Below are 14 crystals of space group I-4m2 that contain silicon. For each one the table gives the transverse speed of sound, longitudinal speed of sound, elastic constant C33 and elastic constant C11, as calculated with MACE-MPA-0 in MACE 0.3.16.

| crystal | transverse speed of sound (km/s) | longitudinal speed of sound (km/s) | C33 (GPa) | C11 (GPa) |
|---|---|---|---|---|
| ScTaSi2O8 | 4.253 | 7.9 | 457 | 363 |
| HfSi2SnO8 | 3.873 | 7.3 | 445 | 361 |
| SiGeO4 | 4.779 | 8.3 | 246 | 355 |
| YTaSi2O8 | 3.953 | 7.5 | 438 | 353 |
| HfNbSi2O8 | 3.936 | 7.5 | 449 | 346 |
| TiNbSiGeO8 | 3.941 | 7.8 | 392 | 319 |
| LaTaSi2O8 | 3.458 | 6.9 | 414 | 314 |
| TaSi2SbO8 | 3.379 | 7.0 | 418 | 311 |
| Zr2SiSnO8 | 3.541 | 7.4 | 404 | 310 |
| LaNbSi2O8 | 3.412 | 7.1 | 417 | 268 |
| ThGaSi | 2.630 | 4.7 | 180 | 161 |
| Si2Ge | 3.653 | 6.4 | 119 | 147 |
| Si2Ge3Sn | 2.486 | 4.7 | 86 | 107 |
| GdScSi4 | 2.135 | 4.9 | 139 | 106 |

With one element replaced by its heavier group neighbour at each step, the longitudinal speed of sound drops throughout: ScTaSi2O8 7.9 km/s, YTaSi2O8 7.5 km/s, LaTaSi2O8 6.9 km/s. A higher longitudinal speed of sound mostly comes with a higher transverse speed of sound in this table, though not in every case. Exceptions exist. For LaNbSi2O8, the longitudinal speed of sound is 7.1 km/s and the transverse speed of sound 3.412 km/s, for Si2Ge they are 6.4 km/s and 3.653 km/s, so the longitudinal speed of sound of LaNbSi2O8 is higher while its transverse speed of sound is lower. On average, the longitudinal speed of sound is 7.5 km/s for the 10 crystals that contain oxygen, and 5.2 km/s for the others.